Calculated minimum direct gap, electron affinity and ionisation energy of films that contain oxygen

Calculations with PBE in CP2K 2026.2 give the minimum direct gap, electron affinity and ionisation energy of 16 films that contain oxygen, collected in the table. Prior relaxation of the structures used LDA.

```
crystal         crystal structure    film  minimum direct gap (eV)  electron affinity (eV)  ionisation energy (eV)
HfTiO4(100)               P-42_1m   7.0 Å                    2.738                     5.0                    7.70
LiNbO3(11-20)                 R3c   7.6 Å                    2.697                     4.6                    7.25
LiGaO2(11-20)                R-3m   4.3 Å                    2.189                     3.3                    5.42
NaNbO3(11-20)                 R3c   8.1 Å                    2.986                     4.3                    7.23
YAlO3(11-20)                 P3m1   6.6 Å                    3.303                     1.3                    4.64
RbScO2(11-20)                R-3m   6.4 Å                    2.594                     1.0                    3.64
TiSiO4(010)                  Cmmm   9.4 Å                    0.585                     6.8                    7.40
HfO2(100)                P4_2/nmc  14.1 Å                    3.999                     1.9                    5.83
AgTcO4(001)                I4_1/a   5.5 Å                    1.299                     5.6                    6.78
Bi2SeO2(101)               I4/mmm  11.0 Å                    1.441                     3.1                    4.52
Zr2TeSO2(100)                P2_1  11.6 Å                    1.277                     4.2                    5.22
NaCNO(11-20)                  R3m   5.2 Å                    4.474                     1.4                    5.88
Al2CO(11-20)                P-6m2   5.1 Å                    2.573                     2.8                    4.90
MgZn2O3(11-20)               P3m1   8.0 Å                    1.780                     3.8                    5.59
MgSnO3(0001)                  R-3  18.6 Å                    3.228                     2.8                    5.96
Ta2O5(010)                   Cmmm  13.0 Å                    2.168                     4.5                    5.53
```

A larger electron affinity mostly goes with a higher ionisation energy. The trend does not hold for Zr2TeSO2(100) and NaCNO(11-20). Although the electron affinity of Zr2TeSO2(100) is larger (4.2 eV versus 1.4 eV), its ionisation energy, 5.22 eV, is lower than that of NaCNO(11-20), 5.88 eV. Another counterexample involves Ta2O5(010) and MgSnO3(0001). Although Ta2O5(010) has the larger electron affinity of the two (4.5 eV against 2.8 eV), its ionisation energy of 5.53 eV is lower than the value of 5.96 eV for MgSnO3(0001). The ionisation energy spans from 3.64 eV for RbScO2(11-20) to 7.70 eV for HfTiO4(100).